# Table of volume per atom and minimum direct gap for crystals of two elements

This table contains 20 crystals of two elements. Their volume per atom and minimum direct gap were not taken from experiment but calculated with SCAN in GPAW 26.7.0. Unlike the other columns, the mean atomic mass is determined by the composition alone and does not come from the calculations.

```
crystal    structure  volume per atom (Å³)  minimum direct gap (eV)  mean atomic mass (u)
BaSe       rock salt                 36.81                    2.554                108.15
MgO        rock salt                  9.28                    5.691                 20.15
ZnO      zinc blende                 11.72                    1.082                 40.69
Li3Bi          Fm-3m                 18.86                    0.962                 57.45
Si3Ge            R3m                 20.66                    1.469                 39.22
GeC      zinc blende                 11.98                    3.665                 42.32
CaF2        fluorite                 13.32                    8.229                 26.02
GaP      zinc blende                 20.52                    2.215                 50.35
CsI        CsCl type                 48.70                    4.568                129.91
GaN      zinc blende                 11.71                    2.055                 41.87
ScN        rock salt                 11.33                    1.341                 29.48
KBr        rock salt                 35.42                    5.070                 59.50
CuI      zinc blende                 27.36                    1.520                 95.22
CsBr       CsCl type                 39.82                    5.183                106.41
ZnTe     zinc blende                 27.94                    1.652                 96.49
SiGe          P6_3mc                 21.30                    0.548                 50.36
KCl        rock salt                 30.34                    5.879                 37.27
RbCl       rock salt                 35.43                    5.526                 60.46
MoSi2         P6_222                 13.26                    0.794                 50.71
ZnO        rock salt                  9.67                    2.990                 40.69
```

- Of all entries, CsI has the largest volume per atom, at 48.70 Å³, and MgO the smallest, at 9.28 Å³.
- A tendency is seen for the mean atomic mass to be higher where the volume per atom is larger.
- An exception to this tendency is KCl: its volume per atom is larger than that of MoSi2 (30.34 Å³ against 13.26 Å³), yet its mean atomic mass is lower (37.27 u against 50.71 u).
- A mean volume per atom of 10.22 Å³ is obtained for the 3 crystals that contain oxygen, compared with 24.99 Å³ for the others.